For 10 crystals that contain niobium, the longitudinal speed of sound, bulk modulus and Young's modulus were calculated with PBEsol, using the unnamed code, and the results are collected in the following table.

\begin{tabular}{lrrr}
\hline
crystal & longitudinal speed of sound (km/s) & bulk modulus (GPa) & Young's modulus (GPa) \\
\hline
Li2NbF6 (P-31m) & 5.273 & 60 & 85.0 \\
Ti3NbSi2Ge2 (Pmmm) & 5.834 & 141 & 126.5 \\
Y3NbO7 (Cmcm) & 6.918 & 149 & 219.6 \\
Lu3NbO7 (Cmcm) & 5.554 & 157 & 225.7 \\
NbMo (CsCl type) & 6.032 & 233 & 234.4 \\
TaNb2CN2 (Amm2) & 7.609 & 327 & 511.0 \\
TaNb5N6 (P-62m) & 8.095 & 345 & 536.7 \\
NbMo2N3 (P6\_322) & 8.545 & 364 & 548.7 \\
TaNbN2 (Amm2) & 7.344 & 352 & 549.1 \\
Ta5NbN6 (P-62m) & 6.784 & 360 & 558.9 \\
\hline
\end{tabular}

The bulk modulus and the Young's modulus are seen to rise together in most cases, so that crystals with a higher bulk modulus tend to show a higher Young's modulus. Exceptions do occur. For NbMo2N3, a bulk modulus of 364 GPa is found together with a Young's modulus of 548.7 GPa, and for TaNbN2, a bulk modulus of 352 GPa together with a Young's modulus of 549.1 GPa. Thus NbMo2N3 has the higher bulk modulus, but its Young's modulus is lower.